Density and mean nearest-neighbour distance of crystals that contain oxygen

Here are 10 crystals that contain oxygen. The columns show density and mean nearest-neighbour distance. These are calculated values. The method is MACE-MPA-0, and the program is MACE.

| crystal | structure | density (g/cm³) | mean nearest-neighbour distance (Å) |
|---|---|---|---|
| CuBi2O4 | I4/mmm | 9.111 | 2.21 |
| In2Ag3BiO6 | C2/m | 7.186 | 2.16 |
| In2CuO4 | I4/mmm | 7.126 | 2.09 |
| NbSb2O3 | P4/mmm | 6.936 | 2.22 |
| SiGeO4 | Pmn2_1 | 5.130 | 1.83 |
| MgZn3O4 | Cmc2_1 | 4.787 | 1.99 |
| CrAlO3 | R3c | 4.423 | 1.90 |
| Mg2Zn2SiGeO8 | Cm | 4.270 | 1.83 |
| Ga2Si2O7 | C2/c | 4.064 | 1.67 |
| FeHO2 | Pnma | 4.037 | 1.43 |

Compare the density with the mean nearest-neighbour distance. Crystals with a higher density mostly have a larger mean nearest-neighbour distance too. This is a tendency, not a rule. In2Ag3BiO6 and NbSb2O3 break this trend. In2Ag3BiO6 has the higher density of the two, 7.186 g/cm³ against 6.936 g/cm³. Yet its mean nearest-neighbour distance is smaller: 2.16 Å against 2.22 Å. The top value of the mean nearest-neighbour distance belongs to NbSb2O3: 2.22 Å. The bottom value belongs to FeHO2: 1.43 Å.